# Density of states at the Fermi level, volume per atom and density in crystals of four elements

For 6 crystals of four elements, the table gives the density of states at the Fermi level, volume per atom and density as calculated with LDA in GPAW 26.7.0.

| crystal | DOS at the Fermi level (states/eV per atom) | volume per atom (Å³) | density (g/cm³) |
|---|---|---|---|
| Y6InPbC2 (P4/mmm) | 0.3 | 22.20 | 6.577 |
| Y6SiPbC2 (P4/mmm) | 0.4 | 21.47 | 6.132 |
| MgCoNi2C (P4/mmm) | 0.7 | 10.29 | 6.859 |
| Y6AlPbC2 (P4/mmm) | 0.3 | 22.06 | 5.960 |
| Y6GaPbC2 (P4/mmm) | 0.3 | 21.82 | 6.350 |
| SnPbCS (P3m1) | 0.1 | 22.49 | 6.830 |

Of all entries, MgCoNi2C shows the highest density of states at the Fermi level (0.7 states/eV per atom), while SnPbCS shows the lowest density of states at the Fermi level (0.1 states/eV per atom). Where the density of states at the Fermi level is higher, the volume per atom tends to be smaller.